The formation energy, density and lattice parameter a reported here for 8 crystals with the rock-salt structure are calculated values. I obtained them with r2SCAN+D4, as implemented in VASP, and list them in the table. The mean atomic mass column requires no calculation, as it is determined by the formula of each crystal.

| crystal | formation energy (eV/atom) | density (g/cm³) | mean atomic mass (u) | a (Å) |
|---|---|---|---|---|
| LiCl | -2.1249 | 2.14 | 21 | 5.085 |
| NaI | -1.6579 | 3.79 | 75 | 6.405 |
| AlAs | -0.2756 | 4.71 | 51 | 5.236 |
| CdS | -0.7715 | 5.97 | 72 | 5.437 |
| LuS | -2.2134 | 9.05 | 104 | 5.336 |
| LuTe | -1.2949 | 9.34 | 151 | 5.993 |
| LuSe | -1.8410 | 9.72 | 127 | 5.577 |
| LuN | -2.3045 | 12.00 | 94 | 4.712 |

- In this set, the density is highest for LuN and lowest for LiCl, at 12.00 g/cm³ and 2.14 g/cm³ respectively.
- I observe a general tendency for the density to be higher in crystals whose mean atomic mass is higher, with some exceptions.
- An exception is LuTe: its mean atomic mass of 151 u is higher than that of LuN (94 u), but its density is lower, 9.34 g/cm³ compared with 12.00 g/cm³.
- That LuTe is less dense than LuN even though its atoms are heavier is explained by the space they occupy, 26.90 Å³ per atom compared with 13.08 Å³ for LuN.
- I find a mean density of 10.03 g/cm³ for the 4 crystals that contain lutetium, and of 4.15 g/cm³ for the rest.